## Table of calculated effective electron mass, formation energy and band gap: crystals that contain magnesium

Calculations with r2SCAN in VASP 6.6.1 were carried out for 18 crystals that contain magnesium. The resulting effective electron mass, formation energy and band gap are summarized in the table. The column of mean atomic masses is given by the formula of each crystal rather than by the calculations.

```
crystal             electron mass (mₑ)  formation energy (eV/atom)  band gap (eV)  mean atomic mass (u)
Mg6WSO12 (R-3)                   3.537                      −2.507           3.41                  27.7
MgCr4CoO8 (F-43m)                2.043                      −2.376           1.77                  29.9
MgZnCl4 (Pc)                     0.472                      −1.704           5.35                  38.6
MgHg7O8 (Cm)                     0.434                      −0.582           0.38                  97.3
Mg2Ge2N3Cl3 (R3)                 0.426                      −0.795           2.22                  34.2
Mg2AsP7 (P1)                     0.421                      −0.378           0.67                  34.0
Mg2SiSnO6 (R3)                   0.404                      −2.643           4.36                  29.1
Mg4ZrSnO8 (F-43m)                0.360                      −2.905           3.31                  31.1
MgZnO2 (P-4m2)                   0.294                      −2.281           2.51                  30.4
MgZn5Al4N8 (C2)                  0.292                      −0.748           1.72                  31.7
Mg4Zn2CdO7 (C2/m)                0.292                      −2.311           2.26                  32.3
Mg4Cd3O7 (C2/m)                  0.265                      −2.181           1.60                  39.0
MgZn4O5 (R-3m)                   0.248                      −1.854           2.05                  36.6
Mg3Zn3Te5Se (P3m1)               0.244                      −0.815           1.45                  82.2
Mg2ZnCd3O6 (P2/m)                0.214                      −1.770           0.78                  45.6
CaMgPb2P4 (P222_1)               0.163                      −0.262           0.81                  75.3
RbMgBi (P4/nmm)                  0.095                      −0.620           0.84                 106.3
MgCdHg2Se4 (Pmm2)                0.067                      −0.666           0.58                 106.7
```

Across the table, a higher mean atomic mass mostly coincides with a smaller effective electron mass. The tendency does not hold for MgHg7O8 and MgZn5Al4N8. With a mean atomic mass of 97.3 u, MgHg7O8 exceeds MgZn5Al4N8 (31.7 u), but its effective electron mass, 0.434 mₑ, is larger than that of MgZn5Al4N8, 0.292 mₑ. Values of the effective electron mass range from 0.067 mₑ for MgCdHg2Se4 to 3.537 mₑ for Mg6WSO12.